Table of minimum optical phonon frequency, Young's modulus, bulk modulus and density for crystals of space group Pm

Here are minimum optical phonon frequency, Young's modulus, bulk modulus and density for 6 crystals of space group Pm. The calculations used PET-MAD-S 1.6+D3(BJ) and were carried out in UPET.

```
crystal      min. optical phonon at Γ (cm⁻¹)  Young's modulus (GPa)  bulk modulus (GPa)  density (g/cm³)
Sn4SeS7                                 67.8                  56.01                39.4            4.622
Ga6SbAsP4                               53.2                 110.73                72.2            4.736
BiSb3Te3Se3                             41.7                  44.61                29.8            6.493
BiSb3Te4Se2                             41.0                  43.10                29.1            6.570
BiSb3Te6                                40.5                  40.70                27.6            6.652
Hf4TeSe6S                               19.1                  52.71                31.5            7.316
```

In this table, minimum optical phonon frequency and density put the crystals in opposite orders without exception. For the 3 crystals that contain bismuth, the density averages 6.572 g/cm³. For all others it averages 5.558 g/cm³.